We calculate the density, minimum direct gap and volume per atom of 11 crystals of space group Pmn2_1. We use PBEsol and run the calculations in GPAW 26.7.0. The table below shows the results.

\begin{tabular}{lrrr}
\hline
crystal & density (g/cm³) & minimum direct gap (eV) & volume per atom (Å³) \\
\hline
CdSO4 & 4.71 & 3.5 & 12.238 \\
HfTiO4 & 4.29 & 3.5 & 18.729 \\
Al2SeS & 2.83 & 1.8 & 24.230 \\
Mg2GaAgSe4 & 4.44 & 1.4 & 25.347 \\
OsAsP & 10.46 & 1.0 & 15.665 \\
FeSeS & 6.36 & 1.0 & 14.529 \\
CdPbSe2 & 7.57 & 1.0 & 26.181 \\
FeOF & 4.71 & 0.9 & 10.672 \\
AlInAsP & 4.30 & 0.9 & 23.913 \\
AlInAs2 & 4.78 & 0.6 & 25.339 \\
Si3Ge & 3.14 & 0.5 & 20.767 \\
\hline
\end{tabular}

A similar density does not mean a similar minimum direct gap. HfTiO4 has 4.29 g/cm³ and AlInAsP has 4.30 g/cm³, but the minimum direct gap is 3.5 eV for HfTiO4 and 0.9 eV for AlInAsP. We find no clear link between the density and the minimum direct gap in these crystals. Group the crystals. Those that contain oxygen (3 of them) average 2.6 eV in minimum direct gap. The remaining ones average 1.0 eV.